# Table of defect formation energy and gap between filled and empty levels for point defects in crystals that contain cadmium

The 13 point defects in crystals that contain cadmium in the table come with their defect formation energy and gap between filled and empty levels. These are PBE results from GPAW 26.7.0.

```
crystal      crystal structure                                                                         defect  defect formation energy (eV)  gap between filled and empty levels (eV)
In2CdO4                 spinel                                                   Cd vacancy, cell of 27 atoms                         5.459                                      0.05
CdHgSeS                    R3m                                            Cd-on-Hg antisite, cell of 28 atoms                        -0.873                                      0.00
CaCdH4O4                     –                               H vacancy (site 2 of 2), sheet, cell of 19 atoms                         2.929                                      0.50
Zn6CdO7                   C2/m                                      O vacancy (site 2 of 4), cell of 41 atoms                         3.294                                      0.86
Cd2TeSe                    R3m  Se-on-Te antisite, −1.2% biaxial strain in the (0001) plane, cell of 28 atoms                        -0.395                                      0.18
HgCdTe2                    R3m                                            Te-on-Cd antisite, cell of 28 atoms                         2.061                                      0.00
CdHgTeSe                   R3m                                            Se-on-Te antisite, cell of 28 atoms                        -0.189                                      0.00
CdTe                  wurtzite                                            Te-on-Cd antisite, cell of 36 atoms                         1.276                                      0.36
Zn2Cd4Se3S3               P3m1                                              Se interstitial, cell of 37 atoms                         1.438                                      0.32
Cd2AgCCl                  P4mm                                                   Cd vacancy, cell of 29 atoms                         1.391                                      0.32
CdZnS2                   P-4m2                                            Cd-on-Zn antisite, cell of 32 atoms                         0.327                                      1.36
Zn3Cd2SeS4                 R3m                              Zn-on-Cd antisite (site 2 of 2), cell of 30 atoms                        -0.379                                      1.18
Cd4Hg2Se5S                P3m1                                     Cd vacancy (site 4 of 4), cell of 35 atoms                         3.107                                      0.00
```

The mean gap between filled and empty levels is 0.93 eV for the 4 crystals that contain zinc. It is 0.16 eV for all other entries. In these crystals, defect formation energy and gap between filled and empty levels do not appear to be related in any clear way. All defects here carry no charge. The energies assume atoms are exchanged with the pure elements.